The table lists the minimum direct gap, transverse speed of sound and effective electron mass of 16 crystals of space group P31m, calculated with PBEsol in VASP 6.6.1.

| crystal | minimum direct gap (eV) | transverse speed of sound (km/s) | electron mass (mₑ) |
|---|---|---|---|
| Sc5AlN6 | 0.58 | 4.370 | 0.42 |
| Al6SbAs3P2 | 1.65 | 3.314 | 0.30 |
| Sc3Al2InN6 | 2.44 | 3.693 | 0.30 |
| Al6PN5 | 3.15 | 5.570 | 0.29 |
| Al5GaN6 | 3.72 | 5.586 | 0.29 |
| Y3Al2InN6 | 1.32 | 3.003 | 0.23 |
| Mg3Zn2CdO6 | 1.26 | 2.860 | 0.22 |
| Mg2Zn3CdO6 | 1.19 | 2.709 | 0.20 |
| Al2Ga3InN6 | 2.09 | 4.270 | 0.20 |
| ScAl2In3N6 | 1.30 | 3.451 | 0.19 |
| MgZn3Cd2S6 | 1.74 | 2.388 | 0.17 |
| Zn6TeS5 | 1.71 | 2.615 | 0.16 |
| Mg3Zn2CdSe3S3 | 1.73 | 2.242 | 0.15 |
| ZnBe3Cd2Te3Se3 | 1.31 | 2.220 | 0.14 |
| Ga6AsN5 | 0.99 | 3.783 | 0.13 |
| Cd6TeS5 | 0.88 | 1.798 | 0.10 |

At 5.586 km/s, the transverse speed of sound of Al5GaN6 is the highest in the set. Cd6TeS5 has the lowest, 1.798 km/s. The effective electron mass and the transverse speed of sound mostly increase together across the table. The trend fails for Mg2Zn3CdO6 against Ga6AsN5: Mg2Zn3CdO6 leads in effective electron mass (0.20 mₑ against 0.13 mₑ), but its transverse speed of sound is lower (2.709 km/s against 3.783 km/s). The pair of Al6SbAs3P2 and Al2Ga3InN6 likewise runs against the trend. Although Al6SbAs3P2 has a larger effective electron mass (0.30 mₑ, against 0.20 mₑ), its transverse speed of sound is lower, at 3.314 km/s compared with 4.270 km/s for Al2Ga3InN6. The mean transverse speed of sound is 4.216 km/s over the 8 crystals that contain nitrogen and 2.518 km/s over the others.